Here are 11 crystals of three elements, with their Fermi velocity and density of states near the Fermi level as calculated with LDA using Elk. These values rest on structures that had already been relaxed with a different method, PBEsol. No calculation was needed for the mean atomic mass, which the formula determines.

```
crystal	mean atomic mass (u)	mean Fermi velocity (×10⁵ m/s)	DOS within 0.2 eV of the Fermi level (states/eV per atom)
TiMoN (P3m1)	52.61	4.9	0.40
TiRh2W (P4/mmm)	109.38	3.9	0.88
Li2AlPt (F-43m)	58.99	8.6	0.34
Li2AgSn (F-43m)	60.12	10.1	0.26
Ti2SiPb (P-6m2)	82.75	2.7	0.61
TiWN (P3m1)	81.90	5.4	0.40
HfTiN2 (P4/mmm)	63.59	7.6	0.40
HfTaC2 (P-3m1)	95.87	6.0	0.30
Na2GaIn (F-43m)	57.63	7.5	0.23
InPbO2 (P4/mmm)	88.50	5.1	0.30
Ta2GeSn (P3m1)	138.31	4.2	0.54
```

Looking at Fermi velocity alone, Li2AgSn leads with 10.1 ×10⁵ m/s, and Ti2SiPb trails with 2.7 ×10⁵ m/s. As a rule, the Fermi velocity falls as the density of states near the Fermi level rises in this table. HfTiN2 and InPbO2 go against this tendency. HfTiN2 has the higher density of states near the Fermi level (0.40 states/eV per atom against 0.30 states/eV per atom), yet its Fermi velocity is higher than that of InPbO2: 7.6 ×10⁵ m/s compared with 5.1 ×10⁵ m/s. Likewise, the density of states near the Fermi level of Li2AlPt is higher than that of Na2GaIn, 0.34 states/eV per atom compared with 0.23 states/eV per atom, and still its Fermi velocity is higher: 8.6 ×10⁵ m/s for Li2AlPt, 7.5 ×10⁵ m/s for Na2GaIn. On average, the Fermi velocity comes to 4.9 ×10⁵ m/s for the 5 crystals that contain titanium, and to 6.9 ×10⁵ m/s for the rest.